Films that contain copper: calculated density of states near the Fermi level and work function

The table lists the density of states near the Fermi level and work function of 9 films that contain copper, calculated with r2SCAN+SOC in the unnamed code. The crystal structures were relaxed beforehand with a different method, PBEsol.

```
crystal          crystal structure                     film  DOS within 0.2 eV of the Fermi level (states/eV per atom)  work function (eV)
ZrTaCu(100)                   I4mm                    8.6 Å                                                      0.931                3.83
In2CuAu3(110)                    –   8 Å, In at the surface                                                      0.383                4.52
InCuO2(11-20)                 P3m1                    8.6 Å                                                      0.545                4.82
Th2ZnCu3(10-11)                  –  10 Å, Zn at the surface                                                      0.658                3.34
ZrHfCu(100)                   I4mm                    7.9 Å                                                      0.939                3.66
CuAuSb(010)                   Pmm2                   10.5 Å                                                      0.342                4.83
TlCu2Se2(100)               I4/mmm                    5.7 Å                                                      0.468                5.32
Ti2CuAg(110)                  P4mm                    8.9 Å                                                      0.777                4.41
Th2Cu3Au(10-11)                  –  10 Å, Au at the surface                                                      0.735                3.66
```

Most crystals with a higher density of states near the Fermi level show a smaller work function, although the pattern is not strict. Compare ZrTaCu(100) and Th2ZnCu3(10-11): the density of states near the Fermi level is 0.931 states/eV per atom for ZrTaCu(100) and 0.658 states/eV per atom for Th2ZnCu3(10-11), yet the work function of ZrTaCu(100), 3.83 eV, is larger than that of Th2ZnCu3(10-11), 3.34 eV. The 3 crystals that contain gold have a mean density of states near the Fermi level of 0.487 states/eV per atom, the others a mean of 0.720 states/eV per atom. Of all entries, ZrHfCu(100) has the highest density of states near the Fermi level, 0.939 states/eV per atom, and CuAuSb(010) the lowest, 0.342 states/eV per atom.